Table of minimum direct gaps for crystals of space group R3

Values of minimum direct gaps are given for 8 crystals of space group R3. They were obtained from LDA calculations run in CP2K. The geometries were taken from a prior relaxation with PBE. Mean atomic mass: computed from the formula, independent of the calculations.

<table>
<tr><th>crystal</th><th>mean atomic mass (u)</th><th>minimum direct gap (eV)</th></tr>
<tr><td>ScAl3O6</td><td>22</td><td>5.05</td></tr>
<tr><td>Sc3GaO6</td><td>30</td><td>4.19</td></tr>
<tr><td>AlGa3O6</td><td>33</td><td>3.01</td></tr>
<tr><td>Y2ScAlO6</td><td>35</td><td>4.50</td></tr>
<tr><td>ScGa3O6</td><td>35</td><td>3.01</td></tr>
<tr><td>LaSc2AlO6</td><td>35</td><td>4.14</td></tr>
<tr><td>ScAlIn2O6</td><td>40</td><td>2.61</td></tr>
<tr><td>ScIn3O6</td><td>49</td><td>1.94</td></tr>
</table>

The minimum direct gap ranges from 1.94 eV for ScIn3O6 to 5.05 eV for ScAl3O6. Crystals with a larger minimum direct gap tend to have a lower mean atomic mass. Counter to this, Y2ScAlO6 combines a larger minimum direct gap than AlGa3O6 (4.50 eV against 3.01 eV) with a higher mean atomic mass (35 u against 33 u). Replacing one element by the next heavier member of its group lowers the minimum direct gap each time (ScAl3O6 5.05 eV, ScGa3O6 3.01 eV, ScIn3O6 1.94 eV).